# The formation energy, band gap and mean nearest-neighbour distance of crystals of space group Cm

The table lists the formation energy, band gap and mean nearest-neighbour distance of 18 crystals of space group Cm, calculated with LDA in VASP. No calculation is needed for the mean atomic mass, which follows from the formula.

| crystal | formation energy (eV/atom) | band gap (eV) | mean atomic mass (u) | mean nearest-neighbour distance (Å) |
|---|---|---|---|---|
| Sc5SbTe5Se4 | -1.2125 | 0.22 | 87 | 2.70 |
| AlGa3P4 | -0.4532 | 1.34 | 45 | 2.34 |
| Be6Te5Se | -0.4181 | 1.76 | 64 | 2.32 |
| Hg7Te5Se2 | -0.1493 | 0.00 | 157 | 2.71 |
| Ba2Sn2Te3Se3 | -0.7986 | 0.00 | 113 | 2.86 |
| MgZn2S3 | -1.0871 | 2.35 | 42 | 2.31 |
| Al5GaSb3P3 | -0.2551 | 0.00 | 55 | 2.43 |
| Al2Ga3In3Sb8 | -0.0971 | 0.00 | 99 | 2.67 |
| La3LuO6 | -3.7939 | 3.77 | 69 | 2.28 |
| Ga3AlN4 | -1.0401 | 2.66 | 37 | 1.91 |
| Mg5CdO6 | -2.6511 | 1.95 | 27 | 1.97 |
| YSc3InN5 | -1.7719 | 0.61 | 41 | 2.21 |
| Al2Ga3As4P | -0.3927 | 1.27 | 59 | 2.40 |
| Mg6Te3SeS2 | -1.1082 | 2.00 | 56 | 2.53 |
| Ga2In4As3P3 | -0.2362 | 0.21 | 76 | 2.47 |
| Al3B5As8 | 0.0632 | 0.00 | 46 | 2.05 |
| Ge2Sb2Se2S3 | -0.2707 | 0.00 | 71 | 2.57 |
| GaAl3As4 | -0.4210 | 1.02 | 56 | 2.44 |

A higher mean atomic mass mostly goes with a larger mean nearest-neighbour distance. A counterexample is La3LuO6, whose mean atomic mass of 69 u is higher than the 55 u of Al5GaSb3P3, while its mean nearest-neighbour distance, 2.28 Å, is smaller than the 2.43 Å found for Al5GaSb3P3. No crystal in the table exceeds the mean nearest-neighbour distance of Ba2Sn2Te3Se3 (2.86 Å), and none falls below that of Ga3AlN4 (1.91 Å).